The table below lists the minimum direct gap, mean nearest-neighbour distance and density of 15 crystals that contain aluminium. All values were calculated with TPSS in VASP.

```
crystal,structure,minimum direct gap (eV),mean nearest-neighbour distance (Å),density (g/cm³)
AlB5N6,R3,5.7,1.598,3.423
AlAsO4,I-4,4.5,1.712,2.674
AlBN2,R3m,4.0,1.649,3.293
LaAlO3,cubic perovskite,3.6,2.053,6.517
AlB3N4,P-43m,3.6,1.645,3.393
Al2GaN3,P3m1,2.9,1.905,4.207
AlGaIn2O6,P-6m2,2.1,1.972,6.124
Sc3AlN4,R-3m,1.5,2.192,4.220
Ba2TaAlO6,P4/mmm,1.3,2.141,7.413
Al2Ga3InP6,P3m1,1.1,2.391,3.625
ScAlBi2O6,P4/mmm,1.1,2.067,8.109
Al2InSb3,I-4m2,0.9,2.720,4.658
AlIn2As2P,Cm,0.7,2.476,4.652
Al3Sb2P,P3m1,0.5,2.529,3.694
ScAlN2,P4/nmm,0.3,2.018,4.101
```

The minimum direct gap mostly falls as the mean nearest-neighbour distance rises. The tendency does not hold for Al2Ga3InP6 and ScAlN2. Although the mean nearest-neighbour distance is larger for Al2Ga3InP6, at 2.391 Å compared with 2.018 Å, its minimum direct gap of 1.1 eV is larger than the 0.3 eV of ScAlN2. With a mean nearest-neighbour distance of 2.053 Å, LaAlO3 is close to ScAlN2 at 2.018 Å. Its minimum direct gap of 3.6 eV, however, lies well apart from the 0.3 eV of ScAlN2. The mean nearest-neighbour distance is largest for Al2InSb3 (2.720 Å). It is smallest for AlB5N6 (1.598 Å). A calculation of this kind does not prove that a crystal can be made. Some of the crystals here exist only on paper.